For 8 crystals that contain indium, the table gives effective electron mass, effective hole mass and band gap. The values come from r2SCAN+D4 calculations run in VASP 6.6.1. The structures used here had earlier been relaxed with PBEsol. Mean atomic masses come straight from the formulas, not from the calculations.

```
crystal     structure  electron mass (mₑ)  hole mass (mₑ)  band gap (eV)  mean atomic mass (u)
AlInO3           R-3c                0.31             6.1          2.776                 37.96
AlGaIn2O6          R3                0.26             1.9          2.881                 42.23
InAlN2            R3m                0.16             0.4          1.266                 42.45
AlInS3            R32                0.17             0.7          2.215                 47.60
AlGaIn2S6          R3                0.14             0.7          1.565                 51.87
Al2In3P5        I-4m2                0.26             0.3          1.673                 55.33
CsInO2       P6_3/mmc                0.31             1.0          2.737                 69.93
Al2GaInSb4       Pmm2                0.14             0.1          0.786                 90.69
```

On the whole, band gap follows effective hole mass: where the effective hole mass is larger, the band gap tends to be larger. The trend does not hold for AlInO3 and AlGaIn2O6. Although the effective hole mass of AlInO3 is larger (6.1 mₑ versus 1.9 mₑ), its band gap is smaller (2.776 eV versus 2.881 eV). AlGaIn2O6 and Al2GaInSb4 mark the two ends of the range in band gap, with 2.881 eV and 0.786 eV. For the 3 entries that contain oxygen, the mean band gap comes to 2.798 eV, while the rest come to 1.501 eV.